Listed here are 13 crystals that contain tin together with their degree of spin polarisation near the Fermi level and maximum atomic spin moment, which were computed with r2SCAN+rVV10 using VASP 6.6.1. The crystal structures used here had been relaxed beforehand with PBEsol. Unlike the other columns, the mean atomic mass is derived from the formula rather than calculated.

```
crystal	structure	degree of spin polarisation (%)	max. spin moment of an atom (μB)	mean atomic mass (u)
VGeSnC	P3m1	22	1.6	63.57
Mn3Sn	P6_3/mmc	13	2.8	70.88
Co4GeSn	P-6m2	51	1.4	71.18
ZrCo2Sn	Heusler	98	1.2	81.95
MnNi2Sn	Heusler	23	3.8	72.76
Co3Sn2TeSe	R3m	25	1.3	88.68
MnAl2FeSn2	P-4m2	29	3.0	67.03
VSn2	P6_422	83	1.2	96.12
V2SnPbO6	Fm-3m	100	1.1	52.38
CoNiCuSn	F-43m	44	1.6	74.97
Co3Au3Sn2	Amm2	48	1.8	125.64
MnAgPtSn	F-43m	9	4.1	119.15
Fe2SnPbO6	Fm-3m	19	3.3	53.36
```

Of all the crystals in the table, V2SnPbO6 shows the highest degree of spin polarisation near the Fermi level (100 %) and MnAgPtSn the lowest (9 %). The maximum atomic spin moment and the degree of spin polarisation near the Fermi level tend to move in opposite directions: where the maximum atomic spin moment is larger, the degree of spin polarisation near the Fermi level is mostly lower. This is not without exceptions. MnNi2Sn, whose maximum atomic spin moment of 3.8 μB is larger than that of Mn3Sn (2.8 μB), has a degree of spin polarisation near the Fermi level of 23 %, which is higher than the 13 % of Mn3Sn. A further exception concerns MnAl2FeSn2 and VGeSnC: MnAl2FeSn2 has the larger maximum atomic spin moment of the two, 3.0 μB against 1.6 μB, yet its degree of spin polarisation near the Fermi level is higher than that of VGeSnC, with 29 % compared with 22 %. Whether every crystal listed here can be made is not something these calculations reveal, and some are known only as computed structures.